Computed minimum direct gap, ionisation energy and electron affinity for films with (100) faces

What follows is a table of 9 films with (100) faces with their minimum direct gap, ionisation energy and electron affinity, each value calculated with LDA in CP2K 2026.2. For the structures, I took the ones previously relaxed with r2SCAN.

```
crystal         crystal structure             film  minimum direct gap (eV)  ionisation energy (eV)  electron affinity (eV)
KHF2(100)                  I4/mcm           14.0 Å                    6.830                    8.54                    1.71
TiGeO4(100)               P-42_1m            9.1 Å                    1.881                    8.10                    6.22
Zn5SeS4(100)                 Imm2            3.8 Å                    2.788                    6.10                    3.31
GaAlN2(100)                Pca2_1            8.2 Å                    2.211                    5.92                    3.80
InAgS2(100)                Pna2_1           10.5 Å                    0.802                    5.92                    5.12
ZnCdHgTe3(100)               Imm2            4.5 Å                    1.768                    5.34                    3.58
Hg5TeSe4(100)               I-4m2            6.6 Å                    0.559                    5.26                    4.70
SiSn(100)                    Imm2  4.2 Å, H-capped                    1.845                    4.99                    3.14
YSc4N5(100)                  I4/m            3.6 Å                    0.947                    3.88                    2.93
```

The ionisation energy and the minimum direct gap broadly go together here, so that a higher ionisation energy usually comes with a larger minimum direct gap. An example that does not follow the pattern is InAgS2(100), whose ionisation energy of 5.92 eV exceeds the 4.99 eV of SiSn(100), while the minimum direct gap of InAgS2(100) (0.802 eV) is smaller than that of SiSn(100) (1.845 eV). The largest minimum direct gap belongs to KHF2(100) and the smallest minimum direct gap belongs to Hg5TeSe4(100), with values of 6.830 eV and 0.559 eV.